Each row of the table below is one of 13 point defects in crystals that contain molybdenum. The columns give the change in volume per atom and distance to the site's neighbours, which we calculated with PBEsol in the unnamed code.

| crystal | crystal structure | defect | change in volume (%) | mean distance to neighbours (Å) |
|---|---|---|---|---|
| TaV4Mo | F-43m | Fe-doped, cell of 24 atoms | -1.04 | 2.42 |
| Mo5Si3 | I4/mcm | 5% V | -0.66 | 2.48 |
| TiAl4Mo | Amm2 | Zn-doped, cell of 36 atoms | -0.28 | 2.79 |
| KMo3Se3 | P6_3/m | Cl-doped, cell of 28 atoms | -0.22 | 2.60 |
| ZrMo2 | I4_1/amd | Hf-doped, −0.8% biaxial strain in the (001) plane, cell of 24 atoms | -0.14 | 3.14 |
| Mo | bcc | 3.12% W | -0.03 | 2.71 |
| AlMoB | Cmcm | 5.56% W | -0.01 | 2.34 |
| Mo3P2C | R32 | 8.33% Ta | 0.83 | 2.40 |
| MoSi7C8 | R3m | 14.3% Ga | 2.24 | 1.99 |
| MoP2 | Cmc2_1 | 12.5% Ag | 2.30 | 2.59 |
| WMo7N8 | Pmm2 | Sn-doped, cell of 32 atoms | 2.38 | 2.37 |
| CsLiMoO4 | F-43m | Mg-doped, cell of 28 atoms | 2.50 | 1.92 |
| W3MoO12 | P4 | Nb-doped, cell of 32 atoms | 4.15 | 1.92 |

The distance to the site's neighbours and the change in volume per atom tended to move in opposite directions. Crystals whose distance to the site's neighbours was larger mostly had a change in volume per atom that was smaller. The trend did not hold for every pair. Hf-doped ZrMo2 had the larger distance to the site's neighbours (3.14 Å against 2.42 Å), yet its change in volume per atom (-0.14 %) was larger than that of Fe-doped TaV4Mo (-1.04 %). The distance to the site's neighbours alone did not fix the change in volume per atom. For example, Cl-doped KMo3Se3 (2.60 Å) and MoP2 with 12.5% Ag (2.59 Å) were very close in distance to the site's neighbours, but their change in volume per atom values, -0.22 % and 2.30 %, were clearly apart.